Work function and density of states near the Fermi level for a set of films that contain gallium

Below are 15 films that contain gallium. Their work function and density of states near the Fermi level were calculated using PBEsol as implemented in Quantum ESPRESSO.

| crystal | crystal structure | film | work function (eV) | DOS within 0.2 eV of the Fermi level (states/eV per atom) |
|---|---|---|---|---|
| AlGaNiRu(110) | P4mm | 6.3 Å | 4.85 | 0.54 |
| GaNi2Sb(100) | Pmn2_1 | 5.4 Å | 4.74 | 0.66 |
| Ga5W2(100) | P4/mbm | 9.1 Å | 4.52 | 0.49 |
| Ga2InSb2As(100) | I-4m2 | 8.3 Å | 4.43 | 0.46 |
| Ga2AsN(110) | C2/m | 10.2 Å | 4.41 | 0.38 |
| ZrTa2Ga9(100) | C2/m | 6.9 Å | 4.35 | 0.63 |
| Ta9Ga4B2(100) | – | 10 Å, B at the surface | 4.29 | 0.69 |
| VGaSb(0001) | P3_112 | 11.6 Å | 4.24 | 0.79 |
| LiGaCo2O4(010) | C2/m | 4.2 Å | 4.21 | 1.42 |
| AlGaInAu2(0001) | – | 13 Å, Al at the surface | 4.18 | 0.37 |
| GaCdNiSn(10-10) | – | 7 Å, Ga at the surface | 4.13 | 0.43 |
| ScTaGa2As2(110) | F222 | 8.8 Å | 4.03 | 0.30 |
| Ti3AlGaGe(100) | – | 8 Å, Ge at the surface | 3.96 | 1.01 |
| ScNbGa2(110) | P4/mmm | 8.2 Å | 3.83 | 0.77 |
| Ca2GaSn(010) | Amm2 | 6.8 Å | 3.41 | 0.72 |

At the top end, LiGaCo2O4(010) reaches a density of states near the Fermi level of 1.42 states/eV per atom, and at the bottom end ScTaGa2As2(110) has 0.30 states/eV per atom. We see no obvious link between work function and density of states near the Fermi level in this set. For LiGaCo2O4(010) and AlGaInAu2(0001) the work function is almost equal (4.21 eV, 4.18 eV), whereas the density of states near the Fermi level is 1.42 states/eV per atom for one and 0.37 states/eV per atom for the other.